## Summary of formation energy and net spin moment per atom for crystals that contain platinum

This table holds calculated formation energy and net spin moment per atom for 15 crystals that contain platinum, obtained with PBEsol in GPAW.

```
crystal                 formation energy (eV/atom)  net moment per atom (μB)
Co2Pt3Ru2Si2Ge2 (P3m1)                       -0.22                     0.187
Fe2Ni2PdPt3 (Pmm2)                           -0.14                     1.143
MnCoPt6 (Pmm2)                               -0.09                     0.886
Fe5Ni3Pt2 (P4/mmm)                           -0.08                     1.603
Fe7Pd6Pt (P4/mmm)                            -0.06                     1.628
MnFe3CoNiPt2 (Amm2)                          -0.06                     1.788
Fe2Ni2Pt (Cm)                                -0.06                     1.380
MnCoNiPt (Pmm2)                              -0.04                     1.479
Fe6CoPt (P4/mmm)                             -0.02                     2.257
Ni6PdPt (P4/mmm)                             -0.01                     0.610
Fe5CoCuPt (P4/mmm)                            0.03                     1.854
MnFe2Pt (I4/mmm)                              0.03                     2.151
Co3Ni7PdPt (Pmmm)                             0.04                     0.856
Co4PdPt2Ir (P2/c)                             0.05                     1.062
MnCo6Pt (Fm-3m)                               0.05                     1.535
```

Fe6CoPt had the largest net spin moment per atom, 2.257 μB, and Co2Pt3Ru2Si2Ge2 the smallest, 0.187 μB. The formation energy and the net spin moment per atom did not appear to be related in any clear way here. Taken as a group, the 8 crystals that contain iron averaged 1.726 μB in net spin moment per atom, the remaining ones 0.945 μB. Some of these crystals exist only on paper, and the calculations did not show whether all of them can be made.